For 6 crystals that contain tungsten, the volume per atom, density and formation energy were calculated with PBEsol using CP2K, and the results are collected in the following table. The mean atomic mass is derived from the composition given by the formula, not from any calculation.

| crystal | structure | volume per atom (Å³) | density (g/cm³) | mean atomic mass (u) | formation energy (eV/atom) |
|---|---|---|---|---|---|
| AlRh2W | P4/mmm | 13.882 | 12.46 | 104 | -0.5702 |
| NbCr2WN2 | P4/nmm | 10.652 | 10.62 | 68 | -0.6505 |
| Ta3WSe8 | Cmmm | 22.388 | 8.40 | 113 | -0.4414 |
| ScHfW2Mo2 | Imm2 | 17.823 | 12.16 | 131 | -0.0597 |
| RuWN2 | P3m1 | 11.167 | 11.63 | 78 | -0.0364 |
| WSiC2 | R3m | 11.559 | 8.47 | 59 | 0.2886 |

Crystals with a larger volume per atom tend to have a higher mean atomic mass as well, although the relation is not strict. Not every pair follows this rule. With 22.388 Å³ against 17.823 Å³, Ta3WSe8 has a larger volume per atom than ScHfW2Mo2, but its mean atomic mass is lower: 113 u compared with 131 u. In this set, Ta3WSe8 stands at the top in volume per atom, with 22.388 Å³, and NbCr2WN2 at the bottom, with 10.652 Å³.